### A table of energy above the bulk and layer spacing for sheets that contain tin

Here we summarize optB88-vdW calculations in CP2K 2026.2 of the energy above the bulk and layer spacing for 9 sheets that contain tin.

| crystal | form | energy above the bulk (J/m²) | layer spacing (Å) |
|---|---|---|---|
| Si3SnPbC3 | 2 layers | 0.49 | 14.687 |
| BaSnPCl | 2 layers | 0.41 | 8.072 |
| HfSnSe2S2 | 2 layers | 0.39 | 6.091 |
| Hf2SnS6 | 2 layers | 0.39 | 5.912 |
| PtSnSe4 | 2 layers | 0.38 | 5.807 |
| ZrSnS4 | 5 layers | 0.43 | 5.805 |
| SnS2 | 4 layers | 0.39 | 5.786 |
| Zr2PtSnS8 | 2 layers | 0.39 | 5.752 |
| TaSnS4 | 3 layers | 0.46 | 5.719 |

The energy above the bulk spans from 0.38 J/m² for PtSnSe4 to 0.49 J/m² for Si3SnPbC3. Across the table, the energy above the bulk does not follow the layer spacing in any obvious way. The layer spacing of PtSnSe4 (5.807 Å) is close to that of TaSnS4 (5.719 Å), yet their energy above the bulk differs clearly, at 0.38 J/m² and 0.46 J/m².